# Density of states near the Fermi level, degree of spin polarisation near the Fermi level and net spin moment per atom of crystals that contain fluorine

The table lists 9 crystals that contain fluorine. For each, it gives the density of states near the Fermi level, degree of spin polarisation near the Fermi level and net spin moment per atom. All values were calculated with PBE in VASP 6.6.1. The structures came from an earlier relaxation. That relaxation used PBEsol.

```
crystal,DOS within 0.2 eV of the Fermi level (states/eV per atom),degree of spin polarisation (%),net moment per atom (μB)
Ba2Fe2S2OF2 (I4/mmm),0.389,32.15,0.8
Cs2CuF4 (I4/mmm),0.146,98.85,0.1
TiCdH3F3 (Pmmm),0.121,69.69,0.0
RbKRhF6 (F-43m),0.802,99.61,0.1
Ba2Co2S2OF2 (I4/mmm),0.457,37.29,0.6
KNaVF6 (F-43m),0.821,100.00,0.1
TlCuF4 (R-3m),0.606,78.54,0.1
Ba2Ni2S2OF2 (I4/mmm),0.534,40.66,0.2
Cu2OF2 (I4_1/amd),0.214,7.43,0.4
```

Among these crystals, KNaVF6 has the highest degree of spin polarisation near the Fermi level. Cu2OF2 has the lowest one. A higher degree of spin polarisation near the Fermi level mostly goes with a smaller net spin moment per atom. The link is not strict.

An exception is RbKRhF6 compared with TiCdH3F3. Its degree of spin polarisation near the Fermi level is higher: 99.61 % versus 69.69 %. Its net spin moment per atom is larger: 0.1 μB versus 0.0 μB. The mean degree of spin polarisation near the Fermi level is 29.38 % for the 4 crystals that contain oxygen. It is 89.34 % for the remaining ones.